## The band gap and minimum optical phonon frequency of crystals of space group Fm-3m

This table gives calculated band gap and minimum optical phonon frequency for 10 crystals of space group Fm-3m. The method is PBEsol, and the program is Quantum ESPRESSO 7.5.

| crystal | band gap (eV) | min. optical phonon at Γ (cm⁻¹) |
|---|---|---|
| CuAu7 | 0.00 | 41.0 |
| Ba2OsH6 | 1.88 | 99.1 |
| Na2ScAgF6 | 1.89 | −131.4 |
| Sr6GeO8 | 1.74 | 70.9 |
| Cs2AgAsCl6 | 1.04 | 47.6 |
| BaCaNb2O6 | 0.00 | −99.0 |
| Li3As | 1.17 | 193.7 |
| Cs2AlAgF6 | 3.36 | 74.6 |
| Na2ScInF6 | 2.43 | −124.2 |
| SrTi2PbO6 | 1.95 | −122.9 |

The highest minimum optical phonon frequency belongs to Li3As (193.7 cm⁻¹), the lowest minimum optical phonon frequency to Na2ScAgF6 (−131.4 cm⁻¹). Sorting by band gap leaves the minimum optical phonon frequency without a recognisable pattern. For Ba2OsH6 and Na2ScAgF6, the band gaps almost match at 1.88 eV and 1.89 eV, yet the minimum optical phonon frequencies are clearly apart, 99.1 cm⁻¹ against −131.4 cm⁻¹.

Compared with measured band gaps, those from PBEsol are usually too small. In the phonon table, a negative frequency stands for an imaginary one. An imaginary frequency means the structure is not stable in this form.